Distance to the site's neighbours, change in volume per atom, density of states near the Fermi level and substitution energy in a set of ruthenium-doped crystals

The table below lists the distance to the site's neighbours, change in volume per atom, density of states near the Fermi level and substitution energy of 10 ruthenium-doped crystals, as calculated with r2SCAN in the unnamed plane-wave code.

```
crystal    crystal structure                      defect  mean distance to neighbours (Å)  change in volume (%)  DOS within 0.4 eV of the Fermi level (states/eV per atom)  substitution energy (eV)
Al5FeCu4              P4/mmm  Ru-doped, cell of 40 atoms                            2.506                   0.9                                                      0.241                    −1.250
Ir3W                P6_3/mmc  Ru-doped, cell of 24 atoms                            2.723                  −0.2                                                      0.506                    −0.056
LaCu2Ge2              I4/mmm  Ru-doped, cell of 25 atoms                            2.447                   0.6                                                      0.339                     0.118
AlFe3                  Fm-3m  Ru-doped, cell of 32 atoms                            2.561                   1.1                                                      0.764                     0.207
In5P3N2                  R3m  Ru-doped, cell of 30 atoms                            1.842                  −1.9                                                      0.107                     0.345
Ir5Sn7                  I4mm  Ru-doped, cell of 36 atoms                            2.742                  −0.2                                                      0.379                     0.357
IrGe4                 P3_121  Ru-doped, cell of 30 atoms                            2.528                   0.0                                                      0.233                     0.426
TiCoNiSi6               P3m1  Ru-doped, cell of 36 atoms                            2.389                   1.6                                                      0.277                     0.673
Co3NiSi8                Cmmm  Ru-doped, cell of 24 atoms                            2.398                   2.5                                                      0.265                     0.698
ThGaIr                 P-62m  Ru-doped, cell of 27 atoms                            2.921                  −0.3                                                      0.599                     1.006
```

As a rule, those crystals whose density of states near the Fermi level is higher also have a distance to the site's neighbours that is larger. An exception is Ru-doped TiCoNiSi6 compared with Ru-doped IrGe4. Its density of states near the Fermi level is higher: 0.277 states/eV per atom versus 0.233 states/eV per atom. Its distance to the site's neighbours is smaller: 2.389 Å versus 2.528 Å. Similarly, whereas Ru-doped AlFe3 has a higher density of states near the Fermi level than Ru-doped Ir5Sn7 (0.764 states/eV per atom and 0.379 states/eV per atom respectively), the distance to the site's neighbours of Ru-doped AlFe3 is smaller than that of Ru-doped Ir5Sn7, with values of 2.561 Å and 2.742 Å. Averaged over the 4 crystals that contain iridium, the distance to the site's neighbours is 2.728 Å. For the remaining crystals the average is 2.357 Å. Of all the entries, Ru-doped ThGaIr shows the largest distance to the site's neighbours (2.921 Å) and Ru-doped In5P3N2 the smallest (1.842 Å).